# Crystals that contain rhenium: densities of states near the Fermi level

For 19 crystals that contain rhenium, densities of states near the Fermi level were calculated with PBE, using FLEUR MaX-R8.1. The results are collected below. The calculations start from structures that had already been relaxed with PBEsol. Unlike the other values, the mean atomic mass comes directly from the formula.

```json
[
  {"crystal": "ScReC2 (P6_3/mmc)", "mean atomic mass (u)": 63.80, "DOS within 0.2 eV of the Fermi level (states/eV per atom)": 0.05},
  {"crystal": "CoReSi2 (P2_1)", "mean atomic mass (u)": 75.33, "DOS within 0.2 eV of the Fermi level (states/eV per atom)": 0.41},
  {"crystal": "ReP2 (P6_3/mmc)", "mean atomic mass (u)": 82.72, "DOS within 0.2 eV of the Fermi level (states/eV per atom)": 0.45},
  {"crystal": "Fe3Re (P6_3/mmc)", "mean atomic mass (u)": 88.44, "DOS within 0.2 eV of the Fermi level (states/eV per atom)": 0.99},
  {"crystal": "Zr2NbV2Re (C2/m)", "mean atomic mass (u)": 93.91, "DOS within 0.2 eV of the Fermi level (states/eV per atom)": 1.12},
  {"crystal": "Ru2ReSi (Heusler)", "mean atomic mass (u)": 104.11, "DOS within 0.2 eV of the Fermi level (states/eV per atom)": 1.34},
  {"crystal": "NiReAs (half-Heusler)", "mean atomic mass (u)": 106.61, "DOS within 0.2 eV of the Fermi level (states/eV per atom)": 1.28},
  {"crystal": "ScTaZnRe (F-43m)", "mean atomic mass (u)": 119.37, "DOS within 0.2 eV of the Fermi level (states/eV per atom)": 0.64},
  {"crystal": "ErAg4Re (F-43m)", "mean atomic mass (u)": 130.83, "DOS within 0.2 eV of the Fermi level (states/eV per atom)": 3.08},
  {"crystal": "CaReBiSb (I4/mmm)", "mean atomic mass (u)": 139.26, "DOS within 0.2 eV of the Fermi level (states/eV per atom)": 0.69},
  {"crystal": "Re6GePbC2 (P4/mmm)", "mean atomic mass (u)": 142.11, "DOS within 0.2 eV of the Fermi level (states/eV per atom)": 0.98},
  {"crystal": "NiReBi (half-Heusler)", "mean atomic mass (u)": 151.29, "DOS within 0.2 eV of the Fermi level (states/eV per atom)": 1.13},
  {"crystal": "NbReW2 (P4mm)", "mean atomic mass (u)": 161.70, "DOS within 0.2 eV of the Fermi level (states/eV per atom)": 0.49},
  {"crystal": "LaReBiSb (I4/mmm)", "mean atomic mass (u)": 163.97, "DOS within 0.2 eV of the Fermi level (states/eV per atom)": 0.76},
  {"crystal": "AgRe4 (I4/mmm)", "mean atomic mass (u)": 170.54, "DOS within 0.2 eV of the Fermi level (states/eV per atom)": 1.00},
  {"crystal": "ReW3 (Pm-3n)", "mean atomic mass (u)": 184.43, "DOS within 0.2 eV of the Fermi level (states/eV per atom)": 0.84},
  {"crystal": "ReW3 (R-3m)", "mean atomic mass (u)": 184.43, "DOS within 0.2 eV of the Fermi level (states/eV per atom)": 0.70},
  {"crystal": "Re2W (P-3m1)", "mean atomic mass (u)": 185.42, "DOS within 0.2 eV of the Fermi level (states/eV per atom)": 0.87},
  {"crystal": "OsRe3 (Pm-3n)", "mean atomic mass (u)": 187.22, "DOS within 0.2 eV of the Fermi level (states/eV per atom)": 0.80}
]
```

The table shows no clear relation between density of states near the Fermi level and mean atomic mass.